# Computed surface energy and work function for a set of films that contain hafnium

This table gives surface energy and work function for 10 films that contain hafnium. The values are not measured. They were calculated with PBEsol, using VASP 6.6.1.

```
crystal          crystal structure    film  surface energy (J/m²)  work function (eV)
HfTi2(100)                    C2/m   7.3 Å                  1.879               4.567
HfCo(110)                CsCl type  11.1 Å                  1.831               4.016
HfTiN2(11-20)                P-6m2   6.0 Å                  2.255               3.965
HfSn2(0001)                 P6_222   5.1 Å                  1.246               3.948
HfN(11-20)                wurtzite   6.9 Å                  1.407               3.750
Hf3Sb2S3(10-10)              P-62m   6.2 Å                  1.455               3.610
ZrHf3Ti2N6(100)               C2/m   4.7 Å                  3.148               3.443
ZrHf3N4(010)                  C2/m   6.4 Å                  3.056               3.415
HfSi(100)                     Pnma   6.8 Å                  2.671               2.948
Hf2CN(010)                    Pmmn   9.1 Å                  1.814               2.904
```

Among these crystals, the surface energy ranges from 1.246 J/m² for HfSn2(0001) to 3.148 J/m² for ZrHf3Ti2N6(100). For these crystals, the surface energy and the work function are not related in any obvious way. Compare HfCo(110) and Hf2CN(010). Their surface energies are close, 1.831 J/m² against 1.814 J/m². Their work functions are not: 4.016 eV against 2.904 eV.